Calculations were carried out with Quantum ESPRESSO at the PBEsol level for 7 films that contain silicon. The work function, mean nearest-neighbour distance and surface energy obtained are listed below.

```json
[
  {"crystal": "TiPdSi2(010)", "crystal structure": "Pmc2_1", "film": "14.3 Å", "work function (eV)": 4.7, "mean nearest-neighbour distance (Å)": 2.43, "surface energy (J/m²)": 1.6},
  {"crystal": "BaPtSi(001)", "crystal structure": "P2_13", "film": "13.3 Å", "work function (eV)": 3.1, "mean nearest-neighbour distance (Å)": 2.59, "surface energy (J/m²)": 1.1},
  {"crystal": "HfPtSi(010)", "crystal structure": "Pnma", "film": "7.7 Å", "work function (eV)": 4.6, "mean nearest-neighbour distance (Å)": 2.51, "surface energy (J/m²)": 2.5},
  {"crystal": "SrScSi2Sn2(010)", "crystal structure": "Amm2", "film": "6.4 Å", "work function (eV)": 3.6, "mean nearest-neighbour distance (Å)": 2.83, "surface energy (J/m²)": 0.8},
  {"crystal": "TaWSi4(010)", "crystal structure": "Cmmm", "film": "15.9 Å", "work function (eV)": 4.3, "mean nearest-neighbour distance (Å)": 2.58, "surface energy (J/m²)": 2.5},
  {"crystal": "Pd2Si(10-10)", "crystal structure": "P-62m", "film": "5.6 Å", "work function (eV)": 4.8, "mean nearest-neighbour distance (Å)": 2.39, "surface energy (J/m²)": 1.8},
  {"crystal": "TaNiSi(110)", "crystal structure": "half-Heusler", "film": "9.9 Å", "work function (eV)": 4.8, "mean nearest-neighbour distance (Å)": 2.37, "surface energy (J/m²)": 2.0}
]
```

Crystals with a larger work function tend to have a smaller mean nearest-neighbour distance. A departure from this tendency is seen for SrScSi2Sn2(010) and BaPtSi(001). Although the work function of SrScSi2Sn2(010) (3.6 eV) is larger than that of BaPtSi(001) (3.1 eV), its mean nearest-neighbour distance is larger, at 2.83 Å against 2.59 Å.